Computed change in volume per atom, distance to the site's neighbours and maximum gap near the Fermi level for point defects in crystals that contain aluminium

Below are calculated change in volume per atom, distance to the site's neighbours and maximum gap near the Fermi level for 11 point defects in crystals that contain aluminium. The values come from PBE calculations run in GPAW.

| crystal | crystal structure | defect | change in volume (%) | mean distance to neighbours (Å) | max. gap near the Fermi level (eV) |
|---|---|---|---|---|---|
| Al2O3 | R-3c | Sc-doped, cell of 40 atoms | 2.1 | 2.07 | 5.56 |
| ScAl3N4 | Cm | Hf-doped, cell of 32 atoms | 0.8 | 2.08 | 2.93 |
| LuAlO3 | R3m | Sn-doped, cell of 35 atoms | 0.2 | 2.25 | 1.86 |
| Al3BiO6 | R3 | Ge-doped, cell of 40 atoms | -1.7 | 2.20 | 1.58 |
| AlP | zinc blende | Zn-doped, cell of 54 atoms | 0.0 | 2.39 | 1.55 |
| Al8As5P3 | Cm | Se-doped, cell of 32 atoms | -0.3 | 2.56 | 1.22 |
| AlAs | wurtzite | Sn-doped, cell of 36 atoms | 1.6 | 2.63 | 1.13 |
| Al2CS | R3m | P-doped, cell of 28 atoms | 0.2 | 2.34 | 1.12 |
| Al3InAs4 | P-43m | S-doped, cell of 32 atoms | 0.0 | 2.53 | 1.01 |
| GaAlAs2 | C2 | 11.1% Zn | -0.3 | 2.47 | 0.93 |
| BaAlSiH | P3m1 | 25% P, +0.5% biaxial strain in the (0001) plane | -0.5 | 2.55 | 0.50 |

The distance to the site's neighbours ranges from 2.07 Å for Sc-doped Al2O3 to 2.63 Å for Sn-doped AlAs. Across the table, the distance to the site's neighbours largely falls as the maximum gap near the Fermi level rises.

The trend does not hold for Se-doped Al8As5P3 compared with GaAlAs2 with 11.1% Zn. With a maximum gap near the Fermi level of 1.22 eV against 0.93 eV, Se-doped Al8As5P3 still has the larger distance to the site's neighbours, 2.56 Å against 2.47 Å. Sn-doped AlAs versus S-doped Al3InAs4 is a further counterexample: the maximum gap near the Fermi level is larger for Sn-doped AlAs (1.13 eV against 1.01 eV), whereas the distance to the site's neighbours is larger for Sn-doped AlAs (2.63 Å against 2.53 Å). The mean distance to the site's neighbours is 2.55 Å for the 4 crystals that contain arsenic and 2.27 Å for all others.